The refractive index, mean nearest-neighbour distance and minimum direct gap of crystals that contain silicon

The table below lists the refractive index, mean nearest-neighbour distance and minimum direct gap of 6 crystals that contain silicon, all calculated with r2SCAN in the unnamed code.

```
crystal	structure	long-wavelength refractive index	mean nearest-neighbour distance (Å)	minimum direct gap (eV)
TiSiC2	R3m	3.404	1.930	1.65
ZnSiP2	I-42d	3.080	2.282	1.56
MgCu2SiSe2S2	Fmm2	2.567	2.263	1.67
MgCu2SiS4	I-42m	2.461	2.222	2.12
SiO2	P6_222	1.508	1.608	6.49
HfSiO4	P-6m2	1.470	1.694	5.32
```

The mean nearest-neighbour distance spans a range from 1.608 Å for SiO2 up to 2.282 Å for ZnSiP2. A larger minimum direct gap mostly goes together with a smaller mean nearest-neighbour distance in this table, although some crystals depart from this. The tendency does not hold for MgCu2SiSe2S2 and TiSiC2. Here the crystal with the larger minimum direct gap, MgCu2SiSe2S2 (1.67 eV against 1.65 eV), has the larger mean nearest-neighbour distance: 2.263 Å against 1.930 Å.